# Calculated transverse speed of sound, elastic constant C44 and mean nearest-neighbour distance of crystals of space group P-6m2

Below are 13 crystals of space group P-6m2 with their transverse speed of sound, elastic constant C44 and mean nearest-neighbour distance, each calculated with PBEsol using VASP 6.6.1.

```json
[
  {"crystal": "BaLiBi", "transverse speed of sound (km/s)": 1.8, "C44 (GPa)": 15.34, "mean nearest-neighbour distance (Å)": 3.0984},
  {"crystal": "ScGaIn2O6", "transverse speed of sound (km/s)": 3.3, "C44 (GPa)": 74.84, "mean nearest-neighbour distance (Å)": 2.0342},
  {"crystal": "ZrHfC2", "transverse speed of sound (km/s)": 3.9, "C44 (GPa)": 192.00, "mean nearest-neighbour distance (Å)": 2.3111},
  {"crystal": "Ta4NbP5", "transverse speed of sound (km/s)": 3.5, "C44 (GPa)": 211.60, "mean nearest-neighbour distance (Å)": 2.5196},
  {"crystal": "RbSr2AsBr2", "transverse speed of sound (km/s)": 1.8, "C44 (GPa)": 13.03, "mean nearest-neighbour distance (Å)": 3.2143},
  {"crystal": "Au3Pd", "transverse speed of sound (km/s)": 1.4, "C44 (GPa)": 25.74, "mean nearest-neighbour distance (Å)": 2.8228},
  {"crystal": "Al3Ni", "transverse speed of sound (km/s)": 2.5, "C44 (GPa)": 17.04, "mean nearest-neighbour distance (Å)": 2.5409},
  {"crystal": "ScV2BrN2", "transverse speed of sound (km/s)": 3.6, "C44 (GPa)": 31.98, "mean nearest-neighbour distance (Å)": 2.0891},
  {"crystal": "Pt3Ru5", "transverse speed of sound (km/s)": 2.6, "C44 (GPa)": 50.42, "mean nearest-neighbour distance (Å)": 2.6389},
  {"crystal": "Mn3N", "transverse speed of sound (km/s)": 5.1, "C44 (GPa)": 193.14, "mean nearest-neighbour distance (Å)": 2.0528},
  {"crystal": "LuGaIn2O6", "transverse speed of sound (km/s)": 2.7, "C44 (GPa)": 63.68, "mean nearest-neighbour distance (Å)": 2.0671},
  {"crystal": "HfVN2", "transverse speed of sound (km/s)": 3.8, "C44 (GPa)": 129.16, "mean nearest-neighbour distance (Å)": 2.1211},
  {"crystal": "Ni2AsP", "transverse speed of sound (km/s)": 2.8, "C44 (GPa)": 61.36, "mean nearest-neighbour distance (Å)": 2.3522}
]
```

Of all the crystals listed, RbSr2AsBr2 has the largest mean nearest-neighbour distance (3.2143 Å) and ScGaIn2O6 the smallest (2.0342 Å). In general, crystals with a higher transverse speed of sound have a smaller mean nearest-neighbour distance, although the relation is only approximate. Compare ZrHfC2 and ScGaIn2O6. The transverse speed of sound is higher for ZrHfC2 (3.9 km/s against 3.3 km/s), but the mean nearest-neighbour distance of ZrHfC2 is larger (2.3111 Å against 2.0342 Å), contrary to the trend.